# Crystals that contain tin: computed mean nearest-neighbour distance and density

The mean nearest-neighbour distance and density given below were computed for 9 crystals that contain tin at the PBE level, with CP2K 2026.2 used for all runs.

\begin{tabular}{lrr}
\hline
crystal & mean nearest-neighbour distance (Å) & density (g/cm³) \\
\hline
Si2SnCO8 (Immm) & 1.6975 & 4.7 \\
SiSnC2 (Cm) & 1.9665 & 5.4 \\
MgSn2PbO6 (P4/mmm) & 2.2047 & 6.8 \\
BaHfSnPbO6 (I-4) & 2.2270 & 8.4 \\
BaCaSn2O6 (Fm-3m) & 2.2517 & 5.9 \\
Si3Ge3Sn2 (P3m1) & 2.5039 & 4.4 \\
SiGeSn (Imm2) & 2.5141 & 4.6 \\
ZrSnS4 (P-4m2) & 2.5458 & 4.2 \\
LaPtSn (P-62m) & 2.9924 & 10.2 \\
\hline
\end{tabular}

Of all entries, LaPtSn has the highest density, at 10.2 g/cm³, while ZrSnS4 has the lowest density, at 4.2 g/cm³. Within this table, density cannot be predicted from mean nearest-neighbour distance in any evident way. The density of BaHfSnPbO6 (8.4 g/cm³) and that of BaCaSn2O6 (5.9 g/cm³) differ clearly, even though their mean nearest-neighbour distance is almost the same (2.2270 Å and 2.2517 Å).